## Computed lattice parameter a, Drude plasma energy and Poisson's ratio for crystals of space group Pm-3m that contain carbon

The values in the table below are the lattice parameter a, Drude plasma energy and Poisson's ratio of 13 crystals of space group Pm-3m that contain carbon, calculated with PBEsol using VASP.

```
crystal  a (Å)  Drude plasma energy (eV)  Poisson's ratio
La3PbC   5.167                     2.813           0.2332
La3InC   5.166                     2.885           0.2482
La3TlC   5.162                     2.983           0.2487
Ti3InC   4.200                     2.828           0.2402
Ti3CdC   4.192                     3.236           0.2197
Ti3AlC   4.141                     3.114           0.2271
GaW3C    4.119                     5.048           0.3199
Mn3InC   3.860                     3.302           0.2610
CdNi3C   3.811                     3.436           0.3473
MgNi3C   3.774                     3.373           0.3499
MgCo3C   3.729                     2.853           0.2595
ZnFe3C   3.727                     2.719           0.2899
ZnCo3C   3.686                     3.026           0.2830
```

No crystal in the table has a Poisson's ratio above that of MgNi3C, which is 0.3499, or below that of Ti3CdC, which is 0.2197. The lattice parameter a tends to move opposite to the Poisson's ratio, in the sense that crystals whose Poisson's ratio is higher mostly have a smaller lattice parameter a. Not every pair fits, though. GaW3C has a Poisson's ratio of 0.3199 and MgCo3C one of 0.2595, so GaW3C is the one with the higher Poisson's ratio, and still its lattice parameter a of 4.119 Å is larger than the 3.729 Å of MgCo3C. A further case is La3InC set against Ti3CdC. Even though the Poisson's ratio of La3InC (0.2482) is higher than that of Ti3CdC (0.2197), its lattice parameter a is larger, at 5.166 Å compared with 4.192 Å for Ti3CdC. Among the crystals that contain titanium, of which there are 3, the mean Poisson's ratio comes to 0.2290. The other crystals have a mean of 0.2841.